Density of states at the Fermi level and work function of films with (010) faces

The table lists the density of states at the Fermi level and work function of 9 films with (010) faces, which we calculate with PBE in VASP 6.6.1.

| crystal | crystal structure | film | DOS at the Fermi level (states/eV per atom) | work function (eV) |
|---|---|---|---|---|
| CaZrSi2(010) | – | 8 Å, Ca at the surface | 0.84 | 3.6 |
| CaMgZr2Si4(010) | – | 8 Å, Mg at the surface | 0.83 | 4.1 |
| AlNi2As(010) | Pmn2_1 | 10.8 Å | 0.57 | 4.1 |
| ZrNb2(010) | Fmmm | 14.8 Å | 1.60 | 4.3 |
| HfMoP2(010) | Imm2 | 5.1 Å | 0.82 | 4.3 |
| Cu5Pt(010) | C2/m | 11.8 Å | 0.35 | 4.5 |
| TiMo(010) | Cmmm | 11.7 Å | 1.17 | 4.6 |
| Fe3Co2Pt(010) | Cmmm | 17.5 Å | 0.94 | 4.6 |
| NiPtSi2(010) | Pmn2_1 | 10.8 Å | 0.29 | 4.9 |

ZrNb2(010) has the highest density of states at the Fermi level in the table (1.60 states/eV per atom), and NiPtSi2(010) has the lowest density of states at the Fermi level (0.29 states/eV per atom). We find no clear connection between the work function and the density of states at the Fermi level of these crystals. The mean density of states at the Fermi level is 0.53 states/eV per atom among the 3 crystals that contain platinum and 0.97 states/eV per atom among the others.